This entry collects calculated values of the mean nearest-neighbour distance, minimum direct gap, electron affinity and surface energy for 10 films that contain phosphorus. All calculations were carried out in the unnamed plane-wave code at the PBEsol level.

| crystal | crystal structure | film | mean nearest-neighbour distance (Å) | minimum direct gap (eV) | electron affinity (eV) | surface energy (J/m²) |
|---|---|---|---|---|---|---|
| AlGaPN(11-20) | R3m | 6.9 Å | 1.9207 | 0.657 | 4.20 | 0.52 |
| Ga5AsP3N(100) | Imm2 | 3.8 Å | 2.1800 | 0.574 | 4.44 | 0.63 |
| GaAlP2(110) | Pmc2_1 | 10.0 Å | 2.3160 | 1.516 | 3.99 | 0.82 |
| Al4SbP3(11-20) | R3m | 4.0 Å | 2.3380 | 1.939 | 3.82 | 0.65 |
| AlGaInP3(010) | Imm2 | 9.9 Å | 2.3808 | 1.341 | 4.48 | 0.85 |
| GaIn2P3(11-20) | P3m1 | 8.1 Å | 2.4277 | 1.452 | 4.03 | 0.68 |
| SrCaZn4P4(010) | C2/m | 6.0 Å | 2.4756 | 0.838 | 3.33 | 0.85 |
| In5Sb2P3(100) | I-4m2 | 8.7 Å | 2.5916 | 0.615 | 4.07 | 0.52 |
| Sr2ZnBiP(010) | P2_1/m | 6.7 Å | 2.6529 | 0.749 | 3.11 | 0.77 |
| Cs4CdAsP(11-20) | R3m | 15.5 Å | 3.0385 | 0.569 | 1.97 | 0.22 |

Of all entries, the electron affinity is largest for AlGaInP3(010) and smallest for Cs4CdAsP(11-20), the values being 4.48 eV and 1.97 eV respectively. For most pairs of crystals in the table, the one with the larger mean nearest-neighbour distance has the smaller electron affinity. In5Sb2P3(100) and Al4SbP3(11-20) illustrate that the relation is not strict: In5Sb2P3(100) has the larger mean nearest-neighbour distance of the two (2.5916 Å against 2.3380 Å), yet the larger electron affinity (4.07 eV against 3.82 eV). Another case of this kind concerns AlGaInP3(010) and AlGaPN(11-20). The mean nearest-neighbour distance of AlGaInP3(010) is larger, at 2.3808 Å as opposed to 1.9207 Å, while its electron affinity is larger, with 4.48 eV for AlGaInP3(010) and 4.20 eV for AlGaPN(11-20). Of the crystals listed, 5 contain gallium. Their electron affinity averages 4.23 eV, while the remaining crystals average 3.26 eV.